## Calculated densities of states near the Fermi level of crystals that contain bismuth

For a first look at crystals that contain bismuth, the table shows the densities of states near the Fermi level of 9 of them, as calculated with LDA in SIESTA. The crystal structures themselves come from an earlier relaxation with PBE+D3(BJ), a separate method. The mean atomic mass is worked out from the formula, not from the calculations.

```
crystal,DOS within 0.2 eV of the Fermi level (states/eV per atom),mean atomic mass (u)
TiCuBi2O6 (P4mm),0.31,62.5
VBiC2 (P3m1),0.49,71.0
VBiSe4 (P2/m),0.51,96.0
Bi4P3Cl3 (C2/m),0.30,103.5
Sc2Bi2As3I3 (C2/m),0.18,111.3
VBiTe4 (P2/m),0.63,128.4
BiTe (rock salt),0.78,168.3
BiTe (R-3m),0.60,168.3
BiTe (P6_3/mmc),0.82,168.3
```

Crystals with a higher density of states near the Fermi level mostly have a higher mean atomic mass as well. The trend is not followed by VBiC2 and Sc2Bi2As3I3. The density of states near the Fermi level of VBiC2 is higher (0.49 states/eV per atom, against 0.18 states/eV per atom for Sc2Bi2As3I3), while the mean atomic mass of VBiC2, at 71.0 u, is lower than the 111.3 u of Sc2Bi2As3I3.